Using VASP with r2SCAN+D3(BJ), the band gaps were computed for 7 crystals of space group R3m that contain chlorine. The table below summarises the results. Prior to these calculations, PBEsol had been used to relax the crystal structures. Unlike the other columns, the mean atomic mass was taken from the formula rather than calculated.

| crystal | mean atomic mass (u) | band gap (eV) |
|---|---|---|
| Hg2AsCl | 127.9 | 0.000 |
| SnPbNCl | 93.8 | 0.000 |
| BaSnNCl | 76.4 | 1.766 |
| LaAgNCl | 74.1 | 2.028 |
| SrSnNCl | 63.9 | 1.927 |
| Cs4NaLiGa2Cl12 | 56.3 | 3.821 |
| CaSnNCl | 52.1 | 2.031 |

The table showed a tendency for the band gap to be smaller in crystals where the mean atomic mass was higher. One exception was LaAgNCl, whose mean atomic mass of 74.1 u was higher than the 63.9 u of SrSnNCl, while its band gap, 2.028 eV, was larger than that of SrSnNCl, 1.927 eV. The series CaSnNCl 2.031 eV, SrSnNCl 1.927 eV, BaSnNCl 1.766 eV differed only in one element, taken from successive rows of the same group, and showed a drop in band gap at each step.